Density and volume per atom of crystals of space group C2/m

The values of density and volume per atom shown here for 9 crystals of space group C2/m were obtained from calculations with PBEsol, run in VASP 6.6.1. The mean atomic mass is not a result of the calculations, but follows directly from the chemical formula.

```
crystal     density (g/cm³)  volume per atom (Å³)  mean atomic mass (u)
Mg2N2O7                3.09                  9.20                 17.15
Ga2InCu3O6             6.34                 11.80                 45.07
Ni4SiGe                7.38                 12.58                 55.91
Zn13Cr                 7.54                 14.20                 64.42
Cu5Au2                12.86                 13.13                101.67
In                     7.40                 25.76                114.82
Sr2TaAlTe6             6.17                 30.90                114.88
Ni3Sn2Bi2             10.39                 18.99                118.78
TaNb2W3               15.41                 16.49                153.05
```

Among these crystals, TaNb2W3 has the highest density, 15.41 g/cm³, and Mg2N2O7 has the lowest, 3.09 g/cm³. There is a general tendency for a higher density to go with a higher mean atomic mass. The comparison of Zn13Cr with Sr2TaAlTe6 runs against the tendency: the density of Zn13Cr is higher (7.54 g/cm³ against 6.17 g/cm³), whereas its mean atomic mass is lower (64.42 u against 114.88 u). Sr2TaAlTe6 is less dense than Zn13Cr even though its atoms are heavier on average. The reason is that the volume per atom of Sr2TaAlTe6 is 30.90 Å³, compared with 14.20 Å³ for Zn13Cr, and in the ratio that defines density this larger volume wins out. Although the density of Ni4SiGe (7.38 g/cm³) is close to that of In (7.40 g/cm³), the two differ noticeably in mean atomic mass, with 55.91 u against 114.82 u.